Listed here are 15 crystals of two elements together with their shear modulus and elastic constant C44. The calculations used r2SCAN as implemented in the unnamed code. The mean atomic mass is not a calculated result. It follows from the formula.

```
crystal,structure,shear modulus (GPa),mean atomic mass (u),C44 (GPa)
WN,WC type,181.22,98.9,128
Ni3Pt,Cu3Au type,93.56,92.8,110
LaN,rock salt,71.74,76.5,74
Nb3Al5,P4/mmm,68.67,51.7,107
WN,wurtzite,68.18,98.9,63
Hf3Ge,Pm-3n,50.94,152.0,35
AuPt,R-3m,47.20,196.0,27
Gd2O3,P-4m2,46.39,72.5,28
La2O3,P-3m1,42.74,65.2,64
ScBi,rock salt,36.74,127.0,26
InPd,CsCl type,34.11,110.6,56
CdP2,I4_122,28.55,58.1,41
CuBr,zinc blende,11.38,71.7,17
Na2Se,P6_3/mmc,10.64,41.7,18
TlBr,rock salt,6.47,142.1,3
```

The shear modulus is highest for WN (WC type) and lowest for TlBr, at 181.22 GPa and 6.47 GPa respectively. As a rule, the entries with a higher elastic constant C44 are also those with a higher shear modulus.

The trend does not hold for InPd and AuPt. Although the elastic constant C44 of InPd is higher (56 GPa versus 27 GPa), its shear modulus is lower (34.11 GPa versus 47.20 GPa). Averaged over the 3 crystals that contain nitrogen, the shear modulus is 107.05 GPa. The remaining crystals average 39.78 GPa.